Maximum zone-centre phonon frequency without LO shift, minimum optical phonon frequency and volume per atom for crystals that contain oxygen

For 10 crystals that contain oxygen, the maximum zone-centre phonon frequency without LO shift, minimum optical phonon frequency and volume per atom were calculated in MACE at the MACE-MPA-0 level and are listed in the table.

```
crystal,structure,"max. phonon at Γ, no LO shift (cm⁻¹)",min. optical phonon at Γ (cm⁻¹),volume per atom (Å³)
ZnCd2SnO4,P3m1,448.18,10.3,16.2
Si3SO8,C2,1125.58,-108.2,14.4
BaCaRuO4,I4mm,578.04,-74.4,14.4
KSn2BiO6,Pmm2,701.38,-65.7,14.2
RbKTa2O6,Amm2,835.73,-39.2,13.4
LaLuTa2O8,P2,772.08,16.6,13.3
NbO2,P4_2/mnm,534.02,98.7,12.2
Nb3CO2,P-3m1,498.40,68.5,11.3
RhIrO4,Cmmm,630.73,114.9,11.0
Mg6SO5,P2/m,559.12,105.5,10.9
```

Crystals with a higher minimum optical phonon frequency mostly have a smaller volume per atom. An exception appears with ZnCd2SnO4, whose minimum optical phonon frequency of 10.3 cm⁻¹ exceeds that of KSn2BiO6 (−65.7 cm⁻¹). Its volume per atom, 16.2 Å³, is nevertheless larger than that of KSn2BiO6, 14.2 Å³. In this table, a negative phonon frequency marks an imaginary mode, so the structure as given is not stable. A calculated structure is not proof that a crystal can be made. Several of the crystals here are known only from calculations.